The following table reports calculated Young's modulus and bulk modulus for 9 crystals that contain oxygen, obtained with MACE-MPA-0 in MACE.

```json
[
  {"crystal": "TiVO4", "structure": "P2_12_12_1", "Young's modulus (GPa)": 179.9, "bulk modulus (GPa)": 174},
  {"crystal": "Cr2FeAuO4", "structure": "C2/m", "Young's modulus (GPa)": 121.4, "bulk modulus (GPa)": 145},
  {"crystal": "NiSiBi2O6", "structure": "R3", "Young's modulus (GPa)": 159.7, "bulk modulus (GPa)": 121},
  {"crystal": "CaPt3PbO8", "structure": "R3m", "Young's modulus (GPa)": 79.6, "bulk modulus (GPa)": 107},
  {"crystal": "Sr2AlO4", "structure": "I4/mmm", "Young's modulus (GPa)": 133.4, "bulk modulus (GPa)": 101},
  {"crystal": "CaCd5O6", "structure": "P-62m", "Young's modulus (GPa)": 67.8, "bulk modulus (GPa)": 97},
  {"crystal": "Y4S5O", "structure": "P2_12_12", "Young's modulus (GPa)": 61.1, "bulk modulus (GPa)": 71},
  {"crystal": "HfSi2SnO8", "structure": "P1", "Young's modulus (GPa)": 51.9, "bulk modulus (GPa)": 33},
  {"crystal": "Pt3PO4F3", "structure": "R3", "Young's modulus (GPa)": 39.3, "bulk modulus (GPa)": 27}
]
```

The highest Young's modulus in the table belongs to TiVO4 (179.9 GPa) and the lowest Young's modulus to Pt3PO4F3 (39.3 GPa). A higher bulk modulus is, for most of the crystals, accompanied by a higher Young's modulus. This trend is not without exceptions. Cr2FeAuO4 has a higher bulk modulus than NiSiBi2O6 (145 GPa against 121 GPa), yet its Young's modulus is lower (121.4 GPa against 159.7 GPa).